The table below collects the densities of states near the Fermi level for 7 crystals that contain ruthenium, computed with AM05 in SIESTA 5.4.2. Before any of these calculations, the crystal structures had been relaxed with PBE, which is another method. Keep in mind that the mean atomic mass is not an output of the calculations, because the formula fixes it.

\begin{tabular}{lrrr}
\hline
crystal & structure & mean atomic mass (u) & DOS within 0.2 eV of the Fermi level (states/eV per atom) \\
\hline
Ni2RuSi6 & P-3m1 & 43 & 0.252 \\
BaSrRu2O6 & Imm2 & 52 & 0.532 \\
RuMoN2 & P3m1 & 56 & 0.660 \\
RuBiO3 & R3m & 72 & 0.669 \\
CrRuCN & R3m & 45 & 0.807 \\
Ru2Si & P6\_3/mmc & 77 & 1.412 \\
NiRu & P4/mmm & 80 & 1.448 \\
\hline
\end{tabular}

Nothing in the table has a density of states near the Fermi level above that of NiRu, 1.448 states/eV per atom, or below that of Ni2RuSi6, 0.252 states/eV per atom. On the whole, density of states near the Fermi level and mean atomic mass go up together, in the sense that crystals whose density of states near the Fermi level is higher mostly have a higher mean atomic mass. Take CrRuCN and RuMoN2, though. The density of states near the Fermi level of CrRuCN is higher, 0.807 states/eV per atom to 0.660 states/eV per atom, but its mean atomic mass, at 45 u, is lower than the 56 u of RuMoN2. A pair worth pointing out is RuMoN2 and RuBiO3, whose density of states near the Fermi level is nearly equal at 0.660 states/eV per atom and 0.669 states/eV per atom while their mean atomic mass clearly isn't, at 56 u and 72 u.